The table lists the shear modulus, bulk modulus and transverse speed of sound of 11 crystals of three elements, calculated with PET-OMat-S in UPET 0.3.1.

```
crystal           shear modulus (GPa)  bulk modulus (GPa)  transverse speed of sound (km/s)
TiVN2 (P-3m1)                   154.4               274.9                             5.193
Al5Co2Ru3 (C2/m)                106.7               186.4                             3.855
TaNbSi2 (Pmmm)                   76.2               165.1                             2.976
LiYGe (P6_3mc)                   53.0                62.0                             3.380
Fe3CoPd3 (Cm)                    46.0               139.4                             2.186
LaAl3Ni (I4mm)                   43.9                82.0                             3.028
Al2NiAg (P-6m2)                  39.7                96.3                             2.517
Zn3BeS4 (P-43m)                  39.3                74.1                             3.255
In4As3P (P3m1)                   26.2                49.6                             2.257
NbNiCu2 (F-43m)                  26.0               169.5                             1.722
NaLiS2 (C2/m)                    16.4                25.8                             2.838
```

- The shear modulus ranges from 16.4 GPa for NaLiS2 up to 154.4 GPa for TiVN2.
- A higher transverse speed of sound usually goes with a higher shear modulus in this set.
- One exception is Zn3BeS4 compared with Fe3CoPd3. Its transverse speed of sound is higher (3.255 km/s against 2.186 km/s), while its shear modulus is lower (39.3 GPa against 46.0 GPa).
- Another exception involves NaLiS2 and In4As3P. NaLiS2 shows the higher transverse speed of sound, 2.838 km/s versus 2.257 km/s, but its shear modulus of 16.4 GPa is lower than the 26.2 GPa of In4As3P.